We have now calculated the formation energy and band gap on the k-point mesh for 14 crystals that contain antimony, using PBE+U in VASP 6.6.1, and the results are collected in the table. Zero stands for any gap under 0.1 eV.

| crystal | formation energy (eV/atom) | gap on the k-point mesh (eV) |
|---|---|---|
| Gd3NbSb5 (P6_3/mcm) | -0.757 | 0.0 |
| Ni4Sb2O9 (P2_1) | -1.166 | 0.0 |
| Sr3Mn2SbO8 (Pmm2) | -2.482 | 0.0 |
| Mn3SbF12 (Im-3m) | -2.797 | 0.0 |
| Fe2CuSb2O8 (P-1) | -1.595 | 0.7 |
| Mn4Sn2Sb2O13 (P1) | -1.926 | 0.8 |
| Mn2PbSb3O8 (Ama2) | -1.825 | 1.0 |
| Sr2CoSbO6 (C2/m) | -2.376 | 1.2 |
| Er2Mn3Sb3O14 (C2/m) | -2.479 | 1.2 |
| VMoSb2O8 (Pc) | -1.913 | 1.4 |
| Li6Fe5SbO12 (C2) | -1.960 | 1.8 |
| Nd2CrSbO6 (I4mm) | -2.684 | 2.0 |
| NbMn2SbO6 (Cmcm) | -2.297 | 2.1 |
| NiSb2O4 (P4_2/mbc) | -1.633 | 2.3 |

With a formation energy of -1.926 eV/atom for Mn4Sn2Sb2O13 and -1.960 eV/atom for Li6Fe5SbO12, the two are close, yet the band gap on the k-point mesh is 0.8 eV for Mn4Sn2Sb2O13 and 1.8 eV for Li6Fe5SbO12. Across these crystals, the band gap on the k-point mesh does not follow the formation energy in any obvious direction.